### Outward shift of the neighbours and maximum shift of a host atom of point defects in crystals that contain indium

We start from a table of 13 point defects in crystals that contain indium. The columns give the outward shift of the neighbours and maximum shift of a host atom, which were obtained from r2SCAN calculations run in the unnamed plane-wave code.

```json
[
  {"crystal": "La2InNi2", "crystal structure": "P4/mbm", "defect": "In vacancy, cell of 29 atoms", "mean outward shift of neighbours (Å)": 0.1, "max. shift of a host atom (Å)": 0.37},
  {"crystal": "ZnAlInSe4", "crystal structure": "I-4", "defect": "In-on-Al antisite, cell of 35 atoms", "mean outward shift of neighbours (Å)": 0.2, "max. shift of a host atom (Å)": 0.19},
  {"crystal": "InSbSe3", "crystal structure": "–", "defect": "In vacancy, sheet, cell of 34 atoms", "mean outward shift of neighbours (Å)": -0.1, "max. shift of a host atom (Å)": 0.48},
  {"crystal": "InAg6Sn", "crystal structure": "P4/mmm", "defect": "Ag vacancy (site 1 of 2), cell of 31 atoms", "mean outward shift of neighbours (Å)": 0.0, "max. shift of a host atom (Å)": 0.07},
  {"crystal": "InAg3", "crystal structure": "Cu3Au type", "defect": "Ag-on-In antisite, cell of 32 atoms", "mean outward shift of neighbours (Å)": 0.0, "max. shift of a host atom (Å)": 0.02},
  {"crystal": "In4AgSbSe8", "crystal structure": "R3m", "defect": "Sb-on-In antisite (4-fold site), cell of 28 atoms", "mean outward shift of neighbours (Å)": 0.1, "max. shift of a host atom (Å)": 0.30},
  {"crystal": "GaInBAs3", "crystal structure": "P3m1", "defect": "In-on-Ga antisite, cell of 24 atoms", "mean outward shift of neighbours (Å)": 0.1, "max. shift of a host atom (Å)": 0.12},
  {"crystal": "AlGaIn4As6", "crystal structure": "Cm", "defect": "In vacancy (site 2 of 2), cell of 35 atoms", "mean outward shift of neighbours (Å)": -0.2, "max. shift of a host atom (Å)": 0.35},
  {"crystal": "GaInN2", "crystal structure": "P-4m2", "defect": "N vacancy, −0.5% biaxial strain in the (001) plane, cell of 31 atoms", "mean outward shift of neighbours (Å)": 0.0, "max. shift of a host atom (Å)": 0.21},
  {"crystal": "Al2GaInN4", "crystal structure": "Pmm2", "defect": "Ga vacancy, cell of 31 atoms", "mean outward shift of neighbours (Å)": 0.2, "max. shift of a host atom (Å)": 0.24},
  {"crystal": "GaInSb2", "crystal structure": "C2", "defect": "Ga-on-Sb antisite (next to 3 Ga and 1 In), cell of 36 atoms", "mean outward shift of neighbours (Å)": -0.2, "max. shift of a host atom (Å)": 0.22},
  {"crystal": "YIn3", "crystal structure": "Cu3Au type", "defect": "Y-on-In antisite, cell of 32 atoms", "mean outward shift of neighbours (Å)": 0.0, "max. shift of a host atom (Å)": 0.14},
  {"crystal": "ZnAlInO4", "crystal structure": "R3m", "defect": "Al vacancy, cell of 48 atoms", "mean outward shift of neighbours (Å)": 0.3, "max. shift of a host atom (Å)": 0.41}
]
```

The maximum shift of a host atom ranges from 0.02 Å for the Ag-on-In antisite in InAg3 up to 0.48 Å for the In vacancy in InSbSe3. Plotting outward shift of the neighbours against maximum shift of a host atom for this table would show a scatter without a clear trend. The 3 crystals that contain silver have a mean maximum shift of a host atom of 0.13 Å. For the others, the mean is 0.27 Å.